## Minimum direct gap, formation energy and effective electron mass of crystals of space group Pmm2

The table below lists the minimum direct gap, formation energy and effective electron mass of 10 crystals of space group Pmm2, calculated with r2SCAN in the unnamed plane-wave code. The mean atomic mass is not a result of the calculations. It follows directly from the chemical formula.

```
crystal,minimum direct gap (eV),formation energy (eV/atom),electron mass (mₑ),mean atomic mass (u)
Ba2ZrTiO6,3.204,-3.497,0.864,51
BaZr2PbO6,4.076,-3.149,0.720,62
BaSrHfTiO6,3.049,-3.526,0.715,55
BaSrTiPbO6,2.238,-2.644,0.509,58
Ba2TiSnO6,3.153,-2.936,0.393,54
MgCdSeS,2.170,-1.173,0.200,62
MgZn2Se3,2.211,-1.041,0.157,65
AlGa3Sb3P,0.531,-0.286,0.149,79
Zn3CdO4,0.684,-1.494,0.132,47
In3As2P,0.352,-0.381,0.027,88
```

A higher formation energy mostly goes with a smaller minimum direct gap in this table. Compare BaZr2PbO6 and BaSrHfTiO6: the formation energy is -3.149 eV/atom for BaZr2PbO6 and -3.526 eV/atom for BaSrHfTiO6, so BaZr2PbO6 has the higher formation energy. Its minimum direct gap, however, is larger: 4.076 eV against 3.049 eV. The formation energy is highest for AlGa3Sb3P and lowest for BaSrHfTiO6, at -0.286 eV/atom and -3.526 eV/atom respectively.